This table gives calculated values of maximum zone-centre phonon frequency without LO shift and elastic constant C11 for 9 crystals that contain aluminium. The calculations were done with PET-OMAD-S in UPET 0.3.1. Only the mean atomic mass column was not calculated in this way: it is taken from the formula.

```
crystal       structure  max. phonon at Γ, no LO shift (cm⁻¹)  C11 (GPa)  mean atomic mass (u)
AlCu2Ru         Heusler                                   275        171                 63.79
ZrAl3        Cu3Au type                                   312        154                 43.04
AlIn4Sb2As3         R3m                                   343         85                 95.45
Al3InAs4            R3m                                   367        112                 61.93
AlGaAg2S4           I-4                                   420         90                 55.09
Sc6AlN7            R-3m                                   673        414                 28.20
AlMoN2             P3m1                                   768        321                 37.74
Ti2Al3C4       P6_3/mmc                                   895        398                 24.97
Al2Ga3BN6          P3m1                                  1093        288                 29.83
```

There is a tendency here: the higher the elastic constant C11, the lower the mean atomic mass. It does not hold for every pair. Not every pair follows this. The mean atomic mass of AlCu2Ru (63.79 u) is higher than that of AlGaAg2S4 (55.09 u), even though AlCu2Ru has a higher elastic constant C11, 171 GPa against 90 GPa.

Bear in mind that these calculations cannot show whether every one of these crystals can be made. Some of them exist only on paper.